## Density of states near the Fermi level and density of crystals that contain nickel: calculated values

Listed below are 11 crystals that contain nickel with their density of states near the Fermi level and density, calculated in VASP at the r2SCAN level.

```
crystal	structure	DOS within 0.2 eV of the Fermi level (states/eV per atom)	density (g/cm³)
ScNiO3	R-3c	0.12	5.21
Al5NiCu	Cm	0.32	4.28
Ni2PbO3	Cmmm	0.38	7.65
Al3NiRhIr	P4mm	0.39	9.40
HfNiPd2Si4	Pm	0.46	7.78
Mn4Ga5Ni	P4/mmm	0.47	7.86
CoNi3SiGe	P3m1	0.56	8.46
NiCuPdSb	Pmmm	0.66	10.08
HfAlNi2	Heusler	0.67	9.77
TiNi3Ru3Mo	P4mm	0.72	10.04
NiPd2MoGe2	P-4m2	0.99	9.57
```

Ordering the crystals by density shows that the density of states near the Fermi level is generally higher where the density is higher. The tendency does not hold for NiCuPdSb compared with NiPd2MoGe2. Although the density of NiCuPdSb is higher, at 10.08 g/cm³ against 9.57 g/cm³, its density of states near the Fermi level of 0.66 states/eV per atom is lower than the 0.99 states/eV per atom of NiPd2MoGe2. The density is highest for NiCuPdSb, at 10.08 g/cm³, and lowest for Al5NiCu, at 4.28 g/cm³. For Al3NiRhIr and NiPd2MoGe2, the density nearly coincides (9.40 g/cm³, 9.57 g/cm³), while the density of states near the Fermi level separates them (0.39 states/eV per atom, 0.99 states/eV per atom).